### Results for crystals that contain rhodium: volume per atom and density

What follows is a table of 13 crystals that contain rhodium together with their volume per atom and density, each value calculated with PBE in the unnamed code.

```
crystal        structure  volume per atom (Å³)  density (g/cm³)
Rh2H7             P6/mmm                 10.40              3.8
Al3Rh2            P6/mmm                 23.64              4.0
Na2Rh          CdI2 type                 20.06              4.1
RhN                 Imm2                 12.16              8.0
AlRh2             P6/mmm                 14.61              8.8
AgRh4             P4/mmm                 19.48              8.9
RhMo5              P-62m                 15.59             10.3
RhPb3         Cu3Au type                 25.43             11.8
CuAu2Rh5              P1                 14.80             13.6
Rh2Ir              P-6m2                 14.27             15.4
Cu3Ag2RhIr6           P1                 14.43             15.9
Pt2Rh        cubic Laves                 16.43             16.6
RhIr4               I4/m                 14.39             20.1
```

Sorting the table by density does not bring the volume per atom into any recognisable order. In this workflow the density is obtained as the mean atomic mass over the volume per atom. When the mass is given in u and the volume in Å³, a factor of 1.6605 converts the result to g/cm³. The 3 crystals that contain iridium have a mean density of 17.1 g/cm³, while the remaining crystals average 9.0 g/cm³. The highest density in this set belongs to RhIr4 (20.1 g/cm³), and the lowest density belongs to Rh2H7 (3.8 g/cm³).